# Point defects in crystals that contain palladium: defect formation energy, outward shift of the neighbours and maximum shift of a host atom

We report calculated defect formation energy, outward shift of the neighbours and maximum shift of a host atom for 11 point defects in crystals that contain palladium. Calculations used PBEsol in the unnamed code.

| crystal | crystal structure | defect | defect formation energy (eV) | mean outward shift of neighbours (Å) | max. shift of a host atom (Å) |
|---|---|---|---|---|---|
| YPdBi | half-Heusler | Y-on-Bi antisite, cell of 24 atoms | 2.8 | -0.08 | 0.08 |
| LaScPd6 | P4/mmm | Sc-on-La antisite, cell of 32 atoms | -0.2 | -0.07 | 0.09 |
| Pd4Pt | R-3m | Pd vacancy (next to 12 Pd), cell of 34 atoms | 1.4 | -0.04 | 0.06 |
| TlPd3 | I4/mmm | Pd vacancy (site 1 of 3), cell of 31 atoms | 1.1 | -0.03 | 0.09 |
| AuPd2 | Immm | Pd-on-Au antisite, cell of 27 atoms | 0.2 | -0.01 | 0.02 |
| La3Pd4 | R-3 | Pd vacancy (site 1 of 3), cell of 27 atoms | 1.3 | -0.01 | 0.09 |
| La2ZnPd2Sn | Pc | Pd-on-Sn antisite, cell of 24 atoms | 0.3 | -0.01 | 0.18 |
| PdGe | Pnma | Ge-on-Pd antisite, cell of 32 atoms | 1.4 | 0.05 | 0.16 |
| PdPtSi2 | P2_1/m | Pd-on-Si antisite (site 2 of 2), −3% biaxial strain in the (010) plane, cell of 32 atoms | 1.1 | 0.06 | 0.28 |
| PdTe2 | CdI2 type | Te vacancy, cell of 26 atoms | 1.7 | 0.12 | 0.18 |
| Pd5PtSi3 | Amm2 | Pt-on-Si antisite (next to 7 Pd and 2 Pt), cell of 36 atoms | 4.1 | 0.13 | 0.44 |

The largest maximum shift of a host atom is found for the Pt-on-Si antisite in Pd5PtSi3, the smallest maximum shift of a host atom for the Pd-on-Au antisite in AuPd2. The data show a general trend of outward shift of the neighbours rising with maximum shift of a host atom. The Sc-on-La antisite in LaScPd6 deviates from this trend: its maximum shift of a host atom (0.09 Å) exceeds that of the Pd-on-Au antisite in AuPd2 (0.02 Å), yet its outward shift of the neighbours (-0.07 Å) is smaller than that of the Pd-on-Au antisite in AuPd2 (-0.01 Å). Defects are treated in the neutral charge state. Formation energies are given relative to the pure elements as reservoirs.